For 7 crystals that contain nitrogen, the maximum zone-centre phonon frequency without LO shift, minimum optical phonon frequency, formation energy and mean nearest-neighbour distance were calculated with PET-OMat-S, using UPET, and are collected in the following table.

| crystal | max. phonon at Γ, no LO shift (cm⁻¹) | min. optical phonon at Γ (cm⁻¹) | formation energy (eV/atom) | mean nearest-neighbour distance (Å) |
|---|---|---|---|---|
| Hf4CN3 (C2/m) | 616.6 | 111.0 | -1.649 | 2.267 |
| ZrCr2N3 (P-3m1) | 565.9 | 128.0 | -0.850 | 2.126 |
| YSc2Al3N6 (C2) | 687.2 | -51.7 | -1.414 | 2.089 |
| TiRu2MoN4 (P3m1) | 622.4 | -116.2 | -0.179 | 2.039 |
| ZnNi3N (Pm-3m) | 590.3 | 141.2 | -0.170 | 2.034 |
| Cu4BN2Cl (P4/mmm) | 1425.6 | 46.3 | 0.117 | 1.884 |
| InB2PN2 (P3m1) | 1176.8 | -48.6 | -0.091 | 1.673 |

A tendency can be seen for the formation energy to be lower where the mean nearest-neighbour distance is larger. An exception is seen with ZrCr2N3 and YSc2Al3N6: ZrCr2N3 has the larger mean nearest-neighbour distance (2.126 Å against 2.089 Å), yet its formation energy (-0.850 eV/atom) is higher than that of YSc2Al3N6 (-1.414 eV/atom). In the table of phonon frequencies, a negative value should be read as an imaginary frequency. Where one appears, the structure is not stable in the form that was computed. Calculations of this kind do not show whether all of these crystals can be made, and some of them exist only on paper.